Computed Debye temperature and longitudinal speed of sound for crystals of two elements

For 13 crystals of two elements, the table gives the Debye temperature and longitudinal speed of sound, all calculated in VASP 6.6.1 at the AM05 level.

```json
[
  {"crystal": "BeS", "structure": "zinc blende", "elastic Debye temperature (K)": 713.2, "longitudinal speed of sound (km/s)": 8.7},
  {"crystal": "Mg2Si", "structure": "antifluorite", "elastic Debye temperature (K)": 571.7, "longitudinal speed of sound (km/s)": 7.7},
  {"crystal": "GaP", "structure": "wurtzite", "elastic Debye temperature (K)": 434.0, "longitudinal speed of sound (km/s)": 6.1},
  {"crystal": "Mg2Ge", "structure": "antifluorite", "elastic Debye temperature (K)": 440.1, "longitudinal speed of sound (km/s)": 6.0},
  {"crystal": "ZnO", "structure": "zinc blende", "elastic Debye temperature (K)": 392.8, "longitudinal speed of sound (km/s)": 5.9},
  {"crystal": "Co3Pt", "structure": "Cu3Au type", "elastic Debye temperature (K)": 437.2, "longitudinal speed of sound (km/s)": 5.5},
  {"crystal": "GaIr3", "structure": "Cu3Au type", "elastic Debye temperature (K)": 317.5, "longitudinal speed of sound (km/s)": 4.8},
  {"crystal": "Mg2Sn", "structure": "antifluorite", "elastic Debye temperature (K)": 304.8, "longitudinal speed of sound (km/s)": 4.7},
  {"crystal": "NiPt3", "structure": "Cu3Au type", "elastic Debye temperature (K)": 321.6, "longitudinal speed of sound (km/s)": 4.6},
  {"crystal": "In2Ir", "structure": "P4/mmm", "elastic Debye temperature (K)": 247.5, "longitudinal speed of sound (km/s)": 3.9},
  {"crystal": "NiAu3", "structure": "Cu3Au type", "elastic Debye temperature (K)": 186.6, "longitudinal speed of sound (km/s)": 3.6},
  {"crystal": "Mg2Pb", "structure": "antifluorite", "elastic Debye temperature (K)": 215.5, "longitudinal speed of sound (km/s)": 3.5},
  {"crystal": "Rb2O", "structure": "antifluorite", "elastic Debye temperature (K)": 167.2, "longitudinal speed of sound (km/s)": 3.0}
]
```

The longitudinal speed of sound ranges from 3.0 km/s for Rb2O up to 8.7 km/s for BeS. The longitudinal speed of sound and the Debye temperature mostly move together, so a higher longitudinal speed of sound usually means a higher Debye temperature. Not every pair fits. The longitudinal speed of sound of GaP is higher than that of Mg2Ge (6.1 km/s against 6.0 km/s), and still the Debye temperature of GaP is lower (434.0 K against 440.1 K). Here the longitudinal speed of sound falls steadily as one element moves down its group: Mg2Si 7.7 km/s, Mg2Ge 6.0 km/s, Mg2Sn 4.7 km/s, Mg2Pb 3.5 km/s.